Comparing crystals of space group I4/mmm by shear modulus, volume per atom and Debye temperature

Below you will find 13 crystals of space group I4/mmm. Their shear modulus, volume per atom and Debye temperature were calculated with PBEsol, and VASP 6.6.1 was the program used.

| crystal | shear modulus (GPa) | volume per atom (Å³) | elastic Debye temperature (K) |
|---|---|---|---|
| CsAuCl3 | 7 | 29.03 | 129.50 |
| K2Na2HCl3 | 12 | 25.34 | 281.15 |
| Cd3PbSe2S2 | 32 | 22.53 | 249.92 |
| Nb2Ru | 61 | 16.15 | 332.10 |
| Nb2Mo3 | 97 | 16.10 | 415.94 |
| Ti3Pd2 | 52 | 15.58 | 349.83 |
| LiNi2P2 | 47 | 12.64 | 443.01 |
| TaNi2Si2 | 83 | 12.60 | 428.13 |
| InNi3 | 57 | 12.48 | 351.40 |
| NbNi3 | 100 | 11.90 | 476.27 |
| LaNi2B2C | 71 | 11.38 | 469.59 |
| HfTa2C3 | 224 | 11.32 | 584.27 |
| C | 424 | 5.94 | 2022.65 |

As a general pattern, the Debye temperature tends to be higher where the shear modulus is higher. Some crystals may not follow it. Not every pair follows it. Compare Nb2Ru and LiNi2P2: the shear modulus of Nb2Ru is 61 GPa, that of LiNi2P2 is 47 GPa, but for the Debye temperature we find 332.10 K for Nb2Ru and 443.01 K for LiNi2P2, so the Debye temperature of Nb2Ru is lower.

Likewise, comparing Nb2Mo3 and LaNi2B2C shows that the tendency does not always hold. The shear modulus is higher for Nb2Mo3 (97 GPa) than for LaNi2B2C (71 GPa), but the Debye temperature is lower for Nb2Mo3 (415.94 K) than for LaNi2B2C (469.59 K). The 3 crystals that contain carbon have a mean shear modulus of 240 GPa. For the others, the mean is 55 GPa.